## Values of basal-plane Drude plasma energy, c-axis phonon-limited resistivity at 300 K and mean nearest-neighbour distance calculated for crystals that contain phosphorus

The table lists the basal-plane Drude plasma energy, c-axis phonon-limited resistivity at 300 K and mean nearest-neighbour distance of 8 crystals that contain phosphorus, calculated with PBEsol in the unnamed plane-wave code.

```
crystal  structure  basal-plane Drude plasma energy (eV)  c-axis phonon-limited resistivity at 300 K (μΩ cm)  mean nearest-neighbour distance (Å)
CaRh2P2     I4/mmm                                   2.5                                               31.69                                 2.45
Nb2P3        P-6m2                                   3.0                                               48.59                                 2.36
BaRu2P2     I4/mmm                                   3.6                                               23.31                                 2.52
LaRu2P2     I4/mmm                                   3.7                                               18.66                                 2.49
LaNi2P2     I4/mmm                                   3.8                                               17.10                                 2.44
SrRh2P2     I4/mmm                                   4.3                                               31.98                                 2.51
BaRh2P2     I4/mmm                                   4.4                                               36.81                                 2.53
Ga2AsP        R-3m                                   7.9                                               23.81                                 2.57
```

Crystals with a higher basal-plane Drude plasma energy tend to have a larger mean nearest-neighbour distance as well. One departure from this trend concerns LaNi2P2 and BaRu2P2. Although the basal-plane Drude plasma energy of LaNi2P2 is higher (3.8 eV versus 3.6 eV), its mean nearest-neighbour distance is smaller (2.44 Å versus 2.52 Å).